**Calculated mean nearest-neighbour distance and formation energy of crystals that contain tin**

Consider the following 10 crystals that contain tin. Their mean nearest-neighbour distance and formation energy were calculated using GPAW 26.7.0 at the r2SCAN+D3(BJ) level, and the results are given in the table.

| crystal | mean nearest-neighbour distance (Å) | formation energy (eV/atom) |
|---|---|---|
| SnTe2 (CdI2 type) | 3.01 | -0.14 |
| Cs2SnI4BrCl (I4mm) | 3.01 | -1.47 |
| SnTeS (P3m1) | 2.73 | -0.28 |
| HfTaSnSe6 (P3m1) | 2.65 | -0.94 |
| Sn2Se3S (Pc) | 2.64 | -0.48 |
| ZrSnSe2S2 (Cm) | 2.60 | -1.07 |
| WSnSe2S2 (P3m1) | 2.56 | -0.39 |
| HfTiSn2Se3S5 (Pm) | 2.54 | -1.02 |
| Sn2CS2 (I4/mmm) | 2.39 | 0.47 |
| MgSn5O6 (P4mm) | 2.15 | -1.56 |

Knowing the formation energy of a crystal in this table tells us little about its mean nearest-neighbour distance. The 6 crystals that contain sulfur have a mean formation energy of -0.46 eV/atom, while the others average -1.03 eV/atom. The highest formation energy in the table belongs to Sn2CS2, at 0.47 eV/atom, and the lowest to MgSn5O6, at -1.56 eV/atom.